# Results for point defects in crystals that contain zirconium: density of states near the Fermi level and defect formation energy

The table lists the density of states near the Fermi level and defect formation energy of 11 point defects in crystals that contain zirconium, calculated with PBEsol in CP2K.

```
crystal	crystal structure	defect	DOS within 0.4 eV of the Fermi level (states/eV per atom)	defect formation energy (eV)
ZrHfC2	R-3m	Hf vacancy, cell of 31 atoms	0.29	10.306
ZrNbN2	P-6m2	Zr-on-Nb antisite, cell of 36 atoms	0.36	-1.109
ZrHf	WC type	Hf vacancy, +3% biaxial strain in the (0001) plane, cell of 35 atoms	0.99	2.454
Zr5CN4	R-3m	C interstitial, cell of 31 atoms	0.30	4.575
ZrHfN2	P4/nmm	Zr-on-Hf antisite, cell of 32 atoms	0.30	0.123
ZrMoN2	P-6m2	N vacancy, −0.5% biaxial strain in the (0001) plane, cell of 35 atoms	0.42	1.243
ZrTi3Si8	C222	Ti vacancy (10-fold site), cell of 35 atoms	0.40	4.124
ZrSi	Cmcm	Zr interstitial, cell of 25 atoms	0.44	9.347
Zr6Al2Fe	P-62m	Fe-on-Al antisite, cell of 27 atoms	1.10	1.282
ZrTiN2	Pmmn	Ti vacancy, cell of 31 atoms	0.37	3.856
Zr2TaCo2Si3	Cmc2_1	Ta vacancy, cell of 47 atoms	0.67	3.466
```

The largest and smallest values of density of states near the Fermi level are found for the Fe-on-Al antisite in Zr6Al2Fe (1.10 states/eV per atom) and the Hf vacancy in ZrHfC2 (0.29 states/eV per atom) respectively. Sorting by defect formation energy does not produce any recognizable order in the density of states near the Fermi level. Splitting the table, the 5 crystals that contain nitrogen give a mean density of states near the Fermi level of 0.35 states/eV per atom and the others a mean of 0.65 states/eV per atom. The energies refer to neutral defects and to exchange of atoms with the pure elements.